Crystals that contain cobalt compared by density of states near the Fermi level and net spin moment per atom

This table summarises the density of states near the Fermi level and net spin moment per atom of 9 crystals that contain cobalt. The values are not measured but were calculated with PBE in GPAW. Relaxation of the crystal structures was carried out in advance with PBEsol. The mean atomic mass given in the table is not a result of the calculations but follows directly from the formula.

| crystal | structure | DOS within 0.2 eV of the Fermi level (states/eV per atom) | net moment per atom (μB) | mean atomic mass (u) |
|---|---|---|---|---|
| Co6GeSnC2 | P4/mmm | 0.853 | 0.18 | 57 |
| Co2PdPt | Pmmm | 1.115 | 1.10 | 105 |
| CoAg | WC type | 1.033 | 0.85 | 83 |
| CoRh | Cmcm | 1.437 | 1.12 | 81 |
| Cd2Fe3Co3C2 | P4mm | 0.836 | 0.55 | 59 |
| LaCoCuSi2 | I-4m2 | 0.694 | 0.14 | 64 |
| MnAl5Co2AuPt | Pm | 0.437 | 0.13 | 70 |
| LaCo5 | P6/mmm | 1.549 | 1.12 | 72 |
| BeCo | CsCl type | 0.946 | 0.13 | 34 |

A larger net spin moment per atom is, for the most part, accompanied by a higher density of states near the Fermi level. Cd2Fe3Co3C2 departs from this tendency. Its net spin moment per atom is larger than that of BeCo (0.55 μB against 0.13 μB), yet its density of states near the Fermi level is lower (0.836 states/eV per atom against 0.946 states/eV per atom).

Calculations of this kind do not establish whether all of these crystals can be made, and some of them exist only on paper.